# Bulk modulus and formation energy computed for crystals that contain titanium

The bulk modulus and formation energy given below for 15 crystals that contain titanium come from calculations with PBEsol in the unnamed code.

<table>
<tr><th>crystal</th><th>bulk modulus (GPa)</th><th>formation energy (eV/atom)</th></tr>
<tr><td>BaTiS3 (cubic perovskite)</td><td>82.05</td><td>-1.7257</td></tr>
<tr><td>BaTi2PbS6 (P4/mmm)</td><td>84.54</td><td>-1.2813</td></tr>
<tr><td>TiIn3C3 (P6_3/mmc)</td><td>108.61</td><td>0.7611</td></tr>
<tr><td>TiSiO4 (F-43m)</td><td>116.52</td><td>-2.9320</td></tr>
<tr><td>Ti3NbSi2Ge2 (Pmmm)</td><td>141.24</td><td>-0.5101</td></tr>
<tr><td>Ti3TaSi2Ge2 (Pmmm)</td><td>144.48</td><td>-0.4732</td></tr>
<tr><td>ZrTi2N (Cmmm)</td><td>149.02</td><td>-1.1061</td></tr>
<tr><td>Ti3Cu2Mo (P-3m1)</td><td>158.41</td><td>-0.0989</td></tr>
<tr><td>Ti3TaSi4 (Pmm2)</td><td>158.60</td><td>-0.5233</td></tr>
<tr><td>Ti3MoSi4 (Pmm2)</td><td>159.60</td><td>-0.5131</td></tr>
<tr><td>Ti3WSi4 (Pmm2)</td><td>164.04</td><td>-0.4711</td></tr>
<tr><td>Ti3MoGe2 (P-3m1)</td><td>166.49</td><td>-0.5583</td></tr>
<tr><td>Ti3TaCN3 (P-6m2)</td><td>245.68</td><td>-1.3445</td></tr>
<tr><td>HfTiNbN3 (P3m1)</td><td>297.39</td><td>-1.6500</td></tr>
<tr><td>TiMo3CN3 (P3m1)</td><td>353.37</td><td>-0.7786</td></tr>
</table>

Across this set, knowing the formation energy of a crystal says little about its bulk modulus. At one end of the range sits TiIn3C3, whose formation energy is 0.7611 eV/atom, and at the other end sits TiSiO4, with -2.9320 eV/atom.